Below are the product of resistivity and mean free path, density and basal-plane phonon-limited resistivity at 300 K of 15 crystals that contain copper. None of these numbers are measured. They come from PBEsol calculations done in the unnamed plane-wave code.

```
crystal     structure  resistivity × mean free path (×10⁻¹⁶ Ω m²)  density (g/cm³)  basal-plane phonon-limited resistivity at 300 K (μΩ cm)
Cu2Sn          P4/nmm                                        8.25              8.8                                                      5.7
Al3NiCu          P3m1                                       14.42              4.8                                                      4.5
CuPt         I4_1/amd                                       12.24             16.1                                                     12.5
Al3Cu2          P-3m1                                       13.13              4.8                                                      6.9
Al3NiCuRu        P4mm                                       10.89              6.7                                                     11.5
Al3NiCuIr        P4mm                                       17.89              8.6                                                      9.0
Al2Cu       CdI2 type                                        9.98              4.5                                                      4.5
NiCu2          I4/mmm                                        6.73              9.4                                                      2.9
Al4Cu            I4/m                                        6.84              3.8                                                      5.4
BaCuGe3          I4mm                                       21.17              6.8                                                      9.6
In2Cu2SnSb      P-4m2                                       12.50              7.7                                                     10.3
LaCuSi       P6_3/mmc                                       33.61              6.2                                                     37.2
InCu2          P4/nmm                                        6.90              8.8                                                      4.7
Cu2AgIr         I-4m2                                       16.26             13.2                                                     24.9
NiCu3          I4/mmm                                        8.08              9.4                                                      2.5
```

At the top end of the basal-plane phonon-limited resistivity at 300 K column sits LaCuSi with 37.2 μΩ cm. At the bottom end sits NiCu3 with 2.5 μΩ cm. The product of resistivity and mean free path and the basal-plane phonon-limited resistivity at 300 K broadly move together here. A larger product of resistivity and mean free path usually means a higher basal-plane phonon-limited resistivity at 300 K, though not in every case. Al3NiCu goes against this. Its product of resistivity and mean free path is larger than that of Al3NiCuRu (14.42 ×10⁻¹⁶ Ω m² against 10.89 ×10⁻¹⁶ Ω m²), yet its basal-plane phonon-limited resistivity at 300 K is lower (4.5 μΩ cm against 11.5 μΩ cm). A similar case is Al3NiCuIr against CuPt. The product of resistivity and mean free path of Al3NiCuIr is larger (17.89 ×10⁻¹⁶ Ω m² versus 12.24 ×10⁻¹⁶ Ω m²), but its basal-plane phonon-limited resistivity at 300 K of 9.0 μΩ cm is lower than the 12.5 μΩ cm of CuPt.